## Table of mean nearest-neighbour distance and Fermi velocity for crystals of space group P4/mmm

The following table holds calculated values. It gives the mean nearest-neighbour distance and Fermi velocity for 15 crystals of space group P4/mmm. The calculations used PBEsol in Quantum ESPRESSO.

| crystal | mean nearest-neighbour distance (Å) | mean Fermi velocity (×10⁵ m/s) |
|---|---|---|
| HgSnTeSe | 2.9453 | 7.12 |
| CuSn3 | 2.9416 | 10.89 |
| Zr2ZnPd | 2.8554 | 3.51 |
| Ta2PtW | 2.7760 | 3.96 |
| MnPd | 2.6671 | 6.07 |
| TiNbRu2 | 2.6509 | 3.54 |
| TiCuRu2 | 2.5806 | 2.85 |
| ZnCo2Sn | 2.5476 | 2.59 |
| Ti2MnCo | 2.5271 | 2.56 |
| Mn2FePd | 2.4919 | 2.72 |
| Al2Cu | 2.4853 | 10.21 |
| V2CrFe | 2.4646 | 2.41 |
| AgHg2N | 2.2546 | 6.54 |
| SrAgO2 | 2.2333 | 8.08 |
| HfTaN2 | 2.2151 | 9.45 |

No clear link between the mean nearest-neighbour distance and the Fermi velocity appears in this table. The mean nearest-neighbour distance is almost equal for Al2Cu (2.4853 Å) and V2CrFe (2.4646 Å). The Fermi velocity is not. It is 10.21 ×10⁵ m/s for Al2Cu and 2.41 ×10⁵ m/s for V2CrFe.